Below are calculated values of outward shift of the neighbours, density of states near the Fermi level and defect formation energy for 14 point defects in crystals that contain selenium. All calculations used PBE+D3(BJ) in GPAW.

| crystal | crystal structure | defect | mean outward shift of neighbours (Å) | DOS within 0.4 eV of the Fermi level (states/eV per atom) | defect formation energy (eV) |
|---|---|---|---|---|---|
| TaVW2Se8 | Pmm2 | Se vacancy (site 1 of 4), cell of 23 atoms | 0.23 | 0.2 | 2.10 |
| TaW3SeS7 | P3m1 | W vacancy (site 2 of 3), cell of 35 atoms | 0.01 | 0.3 | 5.91 |
| TaSeS | P6_3mc | Ta vacancy, cell of 23 atoms | 0.02 | 0.6 | 4.62 |
| Ta2Mo2Se7S | P3m1 | Ta vacancy (next to 3 S and 3 Se), cell of 35 atoms | 0.60 | 0.3 | 4.23 |
| HfTiSe4 | P-3m1 | Ti vacancy, cell of 23 atoms | -0.02 | 0.4 | 5.80 |
| Ta3NbSe8 | P-6m2 | Nb-on-Ta antisite (site 1 of 2), cell of 36 atoms | 0.01 | 0.6 | -0.13 |
| VMoSe2S2 | P-6m2 | Mo vacancy, cell of 23 atoms | 0.02 | 0.6 | 6.84 |
| NbWSe2S2 | P-6m2 | Se-on-W antisite, cell of 24 atoms | 0.10 | 0.5 | 5.12 |
| NbW2MoSe8 | Pmm2 | Mo-on-W antisite (site 1 of 2), cell of 24 atoms | 0.00 | 0.3 | -0.36 |
| CuSe | P4/nmm | Se vacancy, cell of 31 atoms | 0.12 | 0.7 | 1.67 |
| TiSnSe4 | P-3m1 | Se vacancy (next to 3 Ti), cell of 23 atoms | 0.28 | 0.4 | 2.57 |
| TaNbSe3S | P3m1 | Nb vacancy, cell of 23 atoms | 0.02 | 0.6 | 4.98 |
| NbVSe4 | P-6m2 | Nb vacancy, cell of 23 atoms | -0.02 | 0.5 | 4.41 |
| Zr2TeSeS2 | P3m1 | Te vacancy, cell of 23 atoms | 0.19 | 0.5 | 1.56 |

The data give no clear link between the outward shift of the neighbours and the defect formation energy.

The defects are neutral. Their energies are for atoms exchanged with the pure elements.